# Calculated band gap and ionisation energy for films that contain phosphorus

This table holds band gap and ionisation energy for 11 films that contain phosphorus. The values come from PBE calculations run in GPAW 26.7.0. Structural relaxation was done beforehand, with PBEsol.

```
crystal           crystal structure    film  band gap (eV)  ionisation energy (eV)
In3Sb2P(010)                   Imm2   6.7 Å            0.3                   4.759
CdGeAsP(11-20)                  R3m  10.2 Å            0.1                   4.760
B2PN(11-20)                    P3m1   7.2 Å            1.0                   4.895
AlGaSbP(11-20)                 P3m1   6.1 Å            0.4                   4.903
Ga2InAs2P(100)                I-4m2   4.0 Å            1.2                   4.970
In2TlP3(11-20)                 P3m1   6.3 Å            0.7                   5.056
AlGa2As2P(100)                I-4m2   5.9 Å            0.3                   5.122
In2PN(100)                   Pmn2_1   7.6 Å            0.9                   5.251
Al2GaInP4(11-20)               P3m1   7.8 Å            1.9                   5.545
Zn2PI(11-20)                    R3m   4.0 Å            2.7                   5.851
NaPF6(001)                    Fm-3m  11.7 Å            6.9                   9.066
```

In most pairs, the crystal with the larger band gap also has the higher ionisation energy. The tendency does not hold for B2PN(11-20) and AlGa2As2P(100). The band gap of B2PN(11-20) is larger, at 1.0 eV against 0.3 eV, but its ionisation energy is lower: 4.895 eV against 5.122 eV. No crystal here exceeds the ionisation energy of NaPF6(001), which is 9.066 eV, and none falls below that of In3Sb2P(010), which is 4.759 eV.